Crystals with the zinc-blende structure: density and mean nearest-neighbour distance

The table lists the density and mean nearest-neighbour distance of 17 crystals with the zinc-blende structure, calculated with MACE-MPA-0+D3(BJ) in MACE. Mean atomic masses are taken from the formulae, not from the calculations.

```
crystal,density (g/cm³),mean atomic mass (u),mean nearest-neighbour distance (Å)
MgSe,3.29,51.6,2.5687
AlSb,4.27,74.4,2.6585
CsBr,2.69,106.4,3.4922
GaAs,5.26,72.3,2.4573
ZnSe,5.25,72.2,2.4567
CdTe,5.68,120.0,2.8354
BN,3.49,12.4,1.5653
BeS,2.45,20.5,2.0846
HgTe,7.69,164.1,2.8440
AlP,2.39,29.0,2.3558
GaSb,5.54,95.7,2.6522
AlAs,3.72,51.0,2.4544
MgS,2.09,28.2,2.4412
GaN,6.09,41.9,1.9497
ZnS,4.15,48.7,2.3304
ZnO,5.56,40.7,1.9915
InSb,5.65,118.3,2.8261
```

On the whole, the mean atomic mass rises with the mean nearest-neighbour distance. MgS and GaN run against this: MgS has the larger mean nearest-neighbour distance (2.4412 Å against 1.9497 Å), yet its mean atomic mass is lower, 28.2 u against 41.9 u. Moving one element down its group gives AlSb 2.6585 Å, GaSb 2.6522 Å, InSb 2.8261 Å, and the mean nearest-neighbour distance does not change in one direction.